### Electron affinity and band gap of films that contain oxygen

This table holds 8 films that contain oxygen. Each row gives the electron affinity and band gap, calculated with r2SCANh in the unnamed code. The geometries are those relaxed with PBEsol, not with the method used for the values.

```
crystal         crystal structure    film  electron affinity (eV)  band gap (eV)
InCuO2(11-20)                R-3m   6.6 Å                    3.82          1.275
GaInO3(100)                  C2/m   6.4 Å                    4.20          3.453
HfSiO4(010)                  Cmmm   9.8 Å                    5.22          2.462
La3YO6(11-20)                P3m1   5.8 Å                    0.77          3.567
VTlO3(010)                   Pbcm  11.0 Å                    3.88          3.713
HfCdO3(11-20)                 R3c   8.3 Å                    3.49          3.529
Mg3ZnO4(110)               P4/mmm  10.6 Å                    1.57          3.922
Cs2CuAuO2(010)               C2/m  11.6 Å                    0.93          1.777
```

In this table the band gap and the electron affinity show no clear relation. La3YO6(11-20) and HfCdO3(11-20) match closely in band gap, at 3.567 eV and 3.529 eV. In electron affinity they differ clearly, with 0.77 eV and 3.49 eV.